**Point defects in crystals that contain carbon: maximum gap near the Fermi level, outward shift of the neighbours and defect formation energy**

The table below lists the calculated maximum gap near the Fermi level, outward shift of the neighbours and defect formation energy of 7 point defects in crystals that contain carbon. All values were obtained with r2SCAN in the unnamed plane-wave code.

| crystal | crystal structure | defect | max. gap near the Fermi level (eV) | mean outward shift of neighbours (Å) | defect formation energy (eV) |
|---|---|---|---|---|---|
| Si3SnC4 | P3m1 | Si-on-C antisite (site 3 of 4), −1.5% biaxial strain in the (0001) plane, cell of 32 atoms | 0.556 | 0.2 | 4.39 |
| Si5GeC4 | I-4 | Ge vacancy, cell of 39 atoms | 0.688 | −0.2 | 2.61 |
| Si4SnC5 | I-4m2 | Si-on-C antisite (site 3 of 3), cell of 50 atoms | 0.846 | 0.3 | 3.29 |
| CsCuC2 | P4_2/mmc | C vacancy, cell of 31 atoms | 1.479 | −0.6 | 3.91 |
| SiC | R3m | C vacancy (site 5 of 5), cell of 69 atoms | 1.541 | 0.0 | 4.71 |
| BC2N | P222_1 | C vacancy (next to 2 C and 2 N), −0.8% biaxial strain in the (010) plane, cell of 63 atoms | 1.702 | 0.2 | 4.86 |
| CaC2 | I4/mmm | Ca vacancy, cell of 47 atoms | 1.734 | 0.1 | 8.96 |

Broadly speaking, maximum gap near the Fermi level and defect formation energy increase together in this table. The tendency does not hold everywhere. For the Si-on-C antisite in Si4SnC5, the maximum gap near the Fermi level is 0.846 eV, above the 0.556 eV of the Si-on-C antisite in Si3SnC4, but the defect formation energy of the Si-on-C antisite in Si4SnC5, 3.29 eV, is lower than that of the Si-on-C antisite in Si3SnC4, 4.39 eV. Although their maximum gaps near the Fermi level are almost equal (1.702 eV for the C vacancy in BC2N, 1.734 eV for the Ca vacancy in CaC2), the two differ markedly in defect formation energy, at 4.86 eV and 8.96 eV. The defects considered here are neutral, and their energies refer to atoms exchanged with the pure elements.